We list 11 crystals of four elements in the table below. Each row shows the volume per atom and formation energy of one crystal. These values were computed with revTPSS in VASP.

```
crystal            volume per atom (Å³)  formation energy (eV/atom)
Al2GaBN4 (I-42m)                  9.428                     -0.9990
BaHfAl2O6 (I-42m)                10.724                     -2.9881
Al4CoNiRu2 (R-3m)                12.361                     -0.6752
K2TaNbO6 (P4mm)                  13.018                     -2.5748
TiGe4SnO12 (C2)                  13.286                     -1.8694
Ti2VSi4Ge2 (C222)                13.711                     -0.6157
VMo3Si4Ge4 (Imm2)                13.921                     -0.4565
Ag6SbAsO8 (P23)                  14.875                     -0.4921
SrZnCuGe2 (I-4m2)                18.283                     -0.4122
NbCd2SbAs4 (Pmm2)                28.217                      0.1381
GaIn2SbAs2 (Imm2)                28.566                     -0.1526
```

As a rule, a larger volume per atom goes with a higher formation energy in this table. Compare K2TaNbO6 with Al2GaBN4. The volume per atom is larger for K2TaNbO6 (13.018 Å³ against 9.428 Å³). The formation energy is lower for K2TaNbO6 (-2.5748 eV/atom against -0.9990 eV/atom). This runs against the tendency. Likewise, TiGe4SnO12 has a larger volume per atom than Al4CoNiRu2, with 13.286 Å³ against 12.361 Å³. Despite this, the formation energy of TiGe4SnO12 is lower than that of Al4CoNiRu2, with -1.8694 eV/atom against -0.6752 eV/atom. GaIn2SbAs2 has the largest volume per atom in the table, at 28.566 Å³. Al2GaBN4 has the smallest, at 9.428 Å³.